# Maximum zone-centre phonon frequency without LO shift, minimum optical phonon frequency and bulk modulus of crystals of space group Immm

For 9 crystals of space group Immm we calculated the maximum zone-centre phonon frequency without LO shift, minimum optical phonon frequency and bulk modulus with MACE-MPA-0, using MACE 0.3.16, and the results are collected in the following table.

```
crystal      max. phonon at Γ, no LO shift (cm⁻¹)  min. optical phonon at Γ (cm⁻¹)  bulk modulus (GPa)
Ca2MgSe3                                      198                            -33.6                  51
GaIn2Te3                                      102                             25.8                  40
Ba3LaBi2                                       84                             36.3                  23
Ni6Cu2AuSn3                                   222                             47.2                 151
NiPd2Si6                                      315                             52.1                 142
CoPt2Si6                                      343                             63.6                 150
NiRu2Si6                                      413                             84.9                 174
Ti2NbN3                                       522                            109.4                 268
Co4Pd                                         229                            110.8                 182
```

The highest minimum optical phonon frequency belongs to Co4Pd (110.8 cm⁻¹). The lowest minimum optical phonon frequency belongs to Ca2MgSe3 (-33.6 cm⁻¹). The minimum optical phonon frequency and the bulk modulus mostly rise together here. Ba3LaBi2 and Ca2MgSe3 go against this. Although Ba3LaBi2 has the higher minimum optical phonon frequency of the two, 36.3 cm⁻¹ against -33.6 cm⁻¹, its bulk modulus is lower, 23 GPa against 51 GPa.

When a phonon frequency in this table has a minus sign, it is an imaginary frequency. That is a sign that the structure, as given, is not stable.